**Computed maximum zone-centre phonon frequency without LO shift, elastic constant C12, heat capacity at 300 K and longitudinal speed of sound across crystals of space group I4_1/amd**

This section collects maximum zone-centre phonon frequency without LO shift, elastic constant C12, heat capacity at 300 K and longitudinal speed of sound for 7 crystals of space group I4_1/amd. The values are results of PET-OMAD-S calculations carried out with UPET.

```
crystal  max. phonon at Γ, no LO shift (cm⁻¹)  C12 (GPa)  isobaric heat capacity at 300 K (J/(K·mol of atoms))  longitudinal speed of sound (km/s)
MoB                                    658.91      182.0                                                 18.80                               7.696
TiO2                                   612.12      143.7                                                 18.87                               8.191
Si                                     341.09      118.8                                                 22.63                               7.476
SrSi2                                  437.43       32.4                                                 23.62                               5.401
SiGe2                                  391.51       27.2                                                 22.22                               5.398
Ge2Sn                                  244.40       25.5                                                 23.66                               4.028
CaCrO4                                 924.48       23.9                                                 18.58                               6.036
```

The elastic constant C12 and the longitudinal speed of sound tend to rise together: a higher elastic constant C12 usually comes with a higher longitudinal speed of sound. Not every pair follows the rule. For SiGe2 the elastic constant C12 is 27.2 GPa and for CaCrO4 it is 23.9 GPa, yet the longitudinal speed of sound of SiGe2 (5.398 km/s) is lower than that of CaCrO4 (6.036 km/s). The longitudinal speed of sound ranges from 4.028 km/s for Ge2Sn to 8.191 km/s for TiO2.